For 9 films that contain oxygen, I calculated the electron affinity and band gap with PBEsol, using SIESTA 5.4.2. The values are collected below. The geometries used here come from an earlier relaxation with LDA.

| crystal | crystal structure | film | electron affinity (eV) | band gap (eV) |
|---|---|---|---|---|
| MgSiO3(001) | Pnma | 9.5 Å | 3.1 | 3.56 |
| LiNbO3(11-20) | R3c | 10.1 Å | 3.8 | 3.05 |
| LaTaO4(001) | P2_1/c | 7.6 Å | 1.6 | 3.99 |
| ZrSiO4(110) | I4_1/amd | 7.0 Å | 3.4 | 4.24 |
| TiO2(110) | P4_2/mnm | 12.9 Å | 5.2 | 2.04 |
| Al2O3(001) | C2/m | 5.4 Å | 3.5 | 3.19 |
| NaNbO3(11-20) | R3c | 10.8 Å | 3.8 | 2.52 |
| HfSiO4(110) | I4_1/amd | 9.2 Å | 3.2 | 4.56 |
| TaNbO5(100) | Pmn2_1 | 5.7 Å | 3.8 | 2.14 |

As a rule, though not without exceptions, a larger electron affinity goes together with a smaller band gap in this table. This does not hold for ZrSiO4(110) and MgSiO3(001). Although the electron affinity of ZrSiO4(110) is larger (3.4 eV compared with 3.1 eV), its band gap is larger (4.24 eV compared with 3.56 eV).